## Calculated product of resistivity and mean free path, density and Drude plasma energy for crystals of three elements

Listed below are 8 crystals of three elements with their product of resistivity and mean free path, density and Drude plasma energy, all calculated in the unnamed code with r2SCAN.

| crystal | resistivity × mean free path (×10⁻¹⁶ Ω m²) | density (g/cm³) | Drude plasma energy (eV) |
|---|---|---|---|
| TaWN (P3m1) | 6.47 | 16.42 | 7.2 |
| Al2Ni3Cu (P4/mmm) | 8.48 | 7.11 | 5.7 |
| AlCuAg2 (I-4m2) | 8.50 | 8.41 | 8.5 |
| InCuPd2 (I4/mmm) | 11.11 | 10.67 | 7.0 |
| Nb2AlC (R-3m) | 11.70 | 6.30 | 4.6 |
| BaGa3Cu (I4mm) | 13.21 | 6.40 | 5.5 |
| YRh2Si2 (I4/mmm) | 15.87 | 7.17 | 4.3 |
| TiWSi4 (F222) | 22.05 | 6.97 | 3.3 |

As a rule, the density is higher where the Drude plasma energy is higher, with some exceptions. Nb2AlC has a higher Drude plasma energy than TiWSi4 (4.6 eV against 3.3 eV). Its density, at 6.30 g/cm³, is nevertheless lower than the 6.97 g/cm³ of TiWSi4.

Likewise, BaGa3Cu does not follow the tendency relative to YRh2Si2. Its Drude plasma energy is higher (5.5 eV against 4.3 eV), and its density is nevertheless lower (6.40 g/cm³ against 7.17 g/cm³). The density ranges from 6.30 g/cm³ for Nb2AlC to 16.42 g/cm³ for TaWN.